### The band gap and formation energy of crystals of four elements

Calculated values of the band gap and formation energy are given below for 12 crystals of four elements. They were obtained with WC, using SIESTA 5.4.2.

| crystal | structure | band gap (eV) | formation energy (eV/atom) |
|---|---|---|---|
| ZrHfCo4Ge4 | Cmmm | 0.0 | −0.4528 |
| CsLaSn2S6 | P4/mmm | 0.0 | −1.0117 |
| MgCd3Cu2O6 | P3m1 | 0.0 | −1.1941 |
| KScRu2O6 | I-42m | 0.0 | −1.7415 |
| Al8Cd2NiPt | P2/m | 0.0 | −0.2334 |
| GeSnTeSe | R3m | 0.3 | −0.2965 |
| Na2Mg2CS | P4mm | 0.6 | −0.2595 |
| ScAl2BiO6 | R3 | 2.7 | −2.7489 |
| Zn2Al3InO8 | R-3m | 2.8 | −2.5138 |
| ZrHfGe2O8 | Pm | 3.0 | −2.5351 |
| TaNbP2O10 | P4mm | 3.1 | −2.5430 |
| NaLiTa2O6 | R3 | 4.5 | −2.8565 |

The 7 crystals that contain oxygen have a mean band gap of 2.3 eV, while the mean for the remaining crystals is 0.2 eV. A tendency is seen for the band gap to decrease as the formation energy increases: crystals with a higher formation energy mostly show a smaller band gap. Comparison of Na2Mg2CS with MgCd3Cu2O6 shows a departure from this pattern. The formation energy of Na2Mg2CS is higher (−0.2595 eV/atom compared with −1.1941 eV/atom), whereas its band gap is larger (0.6 eV compared with 0.0 eV).